The table below holds the minimum direct gap and birefringence of 11 crystals of space group I-4m2 that contain oxygen, obtained from r2SCAN calculations performed in the unnamed plane-wave code.

```
crystal     minimum direct gap (eV)  birefringence, extraordinary less ordinary index
TiSiO4                         2.82                                            0.0694
Li2MgZrO4                      3.87                                            0.0316
LuScAs2O8                      4.67                                            0.1368
Hf2SiGeO8                      5.69                                            0.0776
Zr2SiGeO8                      5.45                                            0.0695
Hf2SiSnO8                      4.20                                            0.1065
Ti2SiGeO8                      3.12                                           −0.0124
TiSnO4                         3.13                                           −0.0601
HfTiO4                         2.92                                           −0.1219
LuNbSiGeO8                     3.48                                            0.0843
TiGeO4                         3.06                                            0.0240
```

At the extremes of birefringence lie LuScAs2O8, with 0.1368, and HfTiO4, with -0.1219. In most cases, the birefringence is higher where the minimum direct gap is larger. The trend does not hold for TiSnO4 and TiSiO4. Although the minimum direct gap of TiSnO4 is larger (3.13 eV versus 2.82 eV), its birefringence, -0.0601, is lower than that of TiSiO4, 0.0694.